Calculated mean nearest-neighbour distance, work function, surface energy and net spin moment per atom for films that contain tellurium

Below are the mean nearest-neighbour distance, work function, surface energy and net spin moment per atom of 9 films that contain tellurium. The calculations used PBE as implemented in GPAW 26.7.0.

| crystal | crystal structure | film | mean nearest-neighbour distance (Å) | work function (eV) | surface energy (J/m²) | net moment per atom (μB) |
|---|---|---|---|---|---|---|
| Ce2TeO2(101) | I4/mmm | 3.9 Å | 2.3966 | 1.84 | 0.68 | 0.40 |
| LaCeTeO2(100) | I4mm | 4.1 Å | 2.4364 | 2.25 | 0.63 | 0.20 |
| CrTe(10-10) | NiAs type | 14.3 Å | 2.8301 | 4.50 | 0.42 | 1.97 |
| CrGeTe2(001) | Pnnm | 6.1 Å | 2.8180 | 4.51 | 0.46 | 1.00 |
| CrFeTe2(010) | Imm2 | 11.4 Å | 2.6123 | 4.53 | 0.62 | 1.66 |
| MnTe(11-20) | NiAs type | 8.4 Å | 2.7588 | 4.60 | 0.43 | 2.10 |
| MnFeTe2(10-10) | P-3m1 | 10.8 Å | 2.6018 | 4.61 | 0.55 | 1.29 |
| MnCrTe2(11-20) | R3m | 8.9 Å | 2.6647 | 4.76 | 0.27 | 2.02 |
| Fe2TeSe(11-20) | P-6m2 | 6.0 Å | 2.3496 | 4.97 | 0.56 | 1.11 |

There is a tendency for the surface energy to be lower when the net spin moment per atom is larger. CrFeTe2(010) and CrGeTe2(001) run counter to this tendency. The net spin moment per atom of CrFeTe2(010) (1.66 μB) exceeds that of CrGeTe2(001) (1.00 μB), whereas the surface energy of CrFeTe2(010) (0.62 J/m²) is higher than that of CrGeTe2(001) (0.46 J/m²). The net spin moment per atom is largest for MnTe(11-20), at 2.10 μB, and smallest for LaCeTeO2(100), at 0.20 μB.